Calculated density of states near the Fermi level, surface energy and work function of 13 films with (11-20) faces. Method PBEsol, program SIESTA.

| crystal | crystal structure | film | DOS within 0.2 eV of the Fermi level (states/eV per atom) | surface energy (J/m²) | work function (eV) |
|---|---|---|---|---|---|
| AuPt(11-20) | R-3m | 4.2 Å | 1.206 | 2.189 | 4.96 |
| Ni2SeS(11-20) | P-6m2 | 7.0 Å | 1.060 | 0.628 | 4.92 |
| Fe2Si(11-20) | P-3m1 | 3.9 Å | 0.854 | 2.416 | 4.65 |
| Ni2Pd(11-20) | P-3m1 | 6.5 Å | 1.780 | 2.384 | 4.47 |
| RhRu(11-20) | WC type | 5.4 Å | 1.825 | 3.485 | 4.41 |
| Co2NiMo2Si4(11-20) | P3m1 | 5.6 Å | 0.644 | 2.194 | 4.38 |
| TiBeB(11-20) | P-6m2 | 8.2 Å | 0.571 | 3.798 | 4.30 |
| Al3Ni(11-20) | R-3m | 8.6 Å | 0.442 | 1.541 | 3.98 |
| TaVN2(11-20) | P-6m2 | 8.5 Å | 0.393 | 3.486 | 3.83 |
| Li2AlGa2As(11-20) | P3m1 | 8.5 Å | 0.152 | 0.789 | 3.68 |
| ZrHfC2(11-20) | R-3m | 8.2 Å | 0.444 | 3.820 | 3.27 |
| BaTl2(11-20) | P6_3/mmc | 10.5 Å | 0.734 | 0.700 | 3.15 |
| BaSi2(11-20) | CdI2 type | 6.1 Å | 0.528 | 0.715 | 2.98 |

Of all entries, RhRu(11-20) has the highest density of states near the Fermi level and Li2AlGa2As(11-20) the lowest density of states near the Fermi level, with 1.825 states/eV per atom and 0.152 states/eV per atom. Mostly, a crystal with a higher density of states near the Fermi level also has a larger work function. For BaTl2(11-20) the density of states near the Fermi level is higher than for Al3Ni(11-20) (0.734 states/eV per atom, 0.442 states/eV per atom), but the work function is smaller (3.15 eV, 3.98 eV).